For 9 crystals of space group C2 I calculated the formation energy and mean nearest-neighbour distance with PET-OMat-S, using UPET. The results are in the table.

```
crystal      formation energy (eV/atom)  mean nearest-neighbour distance (Å)
Ti2RuSeS2                       -0.8402                                 2.42
MgIn2Se2S2                      -0.7797                                 2.53
In3Ag7                          -0.0505                                 2.95
Ta2NbSi3Ge3                     -0.3602                                 2.62
Si3Ge3N8                        -0.5544                                 1.77
ZrWSi2Ge2                       -0.2722                                 2.62
ZnSiSbAs                        -0.0486                                 2.49
Ti2FeSeS2                       -0.8935                                 2.46
Co3RuN                           0.2951                                 1.90
```

The lowest formation energy belonged to Ti2FeSeS2 (-0.8935 eV/atom) and the highest formation energy to Co3RuN (0.2951 eV/atom). In this table the formation energy and the mean nearest-neighbour distance showed no clear relation. The 3 crystals that contain selenium had a mean formation energy of -0.8378 eV/atom, against -0.1651 eV/atom for the rest.